Results for crystals that contain copper: volume per atom, density and minimum direct gap

The table lists volume per atom, density and minimum direct gap for 11 crystals that contain copper, calculated with PBE+D3 in CP2K 2026.2. The column for mean atomic mass is taken from the formula, not from the calculations.

```
crystal           mean atomic mass (u)  volume per atom (Å³)  density (g/cm³)  minimum direct gap (eV)
AlCuO2 (R-3m)                     30.6                10.078              5.0                     2.64
CuCNO (R3m)                       26.4                12.591              3.5                     1.89
CuBiO2 (P3m1)                     76.1                16.967              7.5                     0.88
LaCuO2 (R-3m)                     58.6                18.311              5.3                     2.67
GaCuS2 (I-42d)                    49.3                18.721              4.4                     0.74
AlInCu2S4 (I-4)                   49.6                19.741              4.2                     0.65
LaCuNCl (R3m)                     63.0                23.189              4.5                     2.33
LaCuTeS (P2_1/c)                  90.5                23.449              6.4                     0.39
InCuCl4 (C2/m)                    53.4                23.499              3.8                     0.35
CuAg2TeS3I (Cm)                   78.7                24.431              5.4                     0.81
GaCuTe2 (I-42d)                   97.1                27.812              5.8                     0.27
```

- The volume per atom ranges from 10.078 Å³ for AlCuO2 up to 27.812 Å³ for GaCuTe2.
- There is a tendency for the minimum direct gap to be smaller in crystals whose volume per atom is larger.
- The tendency does not hold for LaCuO2 and CuCNO. The volume per atom of LaCuO2 is larger, at 18.311 Å³ against 12.591 Å³, but its minimum direct gap is larger: 2.67 eV against 1.89 eV.
- Of the crystals in the table, 4 contain oxygen. Their mean volume per atom is 14.487 Å³, and that of the others is 22.977 Å³.
- The volume per atom hardly differs between LaCuNCl and LaCuTeS, at 23.189 Å³ and 23.449 Å³, while the minimum direct gap is 2.33 eV for LaCuNCl and 0.39 eV for LaCuTeS.